# Crystals of four elements: formation energy and density of states near the Fermi level

The values in the table come from PBEsol calculations in GPAW 26.7.0 and give the formation energy and density of states near the Fermi level of 15 crystals of four elements.

| crystal | formation energy (eV/atom) | DOS within 0.2 eV of the Fermi level (states/eV per atom) |
|---|---|---|
| SrNb2PbO6 (P4/mmm) | -2.507 | 0.3 |
| La2TiGaS6 (Fm-3m) | -1.374 | 0.5 |
| TiVCN (P4/mmm) | -1.074 | 0.5 |
| InNi2BiO6 (R3) | -1.067 | 0.5 |
| Ba2Hf2Bi3Br3 (P-6m2) | -0.986 | 0.4 |
| Al4NiIrRu2 (R-3m) | -0.762 | 0.2 |
| KNaNb2Se6 (Pmm2) | -0.719 | 0.1 |
| Ti6SiSnB (P-6) | -0.581 | 0.6 |
| CoNi2AuSi4 (Pm) | -0.415 | 0.3 |
| TaVSiGe (Pmm2) | -0.279 | 0.5 |
| CuGe3TeSe3 (P4/mmm) | -0.124 | 0.4 |
| LuAu2B2C (I4/mmm) | -0.086 | 0.2 |
| CoNiPtW (Pmmm) | -0.055 | 1.3 |
| CoCuSi2As2 (R3m) | -0.029 | 0.6 |
| LiAuB2C2 (P-3m1) | 0.085 | 0.3 |

LiAuB2C2 has the highest formation energy in the table, 0.085 eV/atom, and SrNb2PbO6 has the lowest, -2.507 eV/atom. The table shows no clear relation between the formation energy and the density of states near the Fermi level. The 3 crystals that contain gold have a mean formation energy of -0.139 eV/atom, the others a mean of -0.796 eV/atom.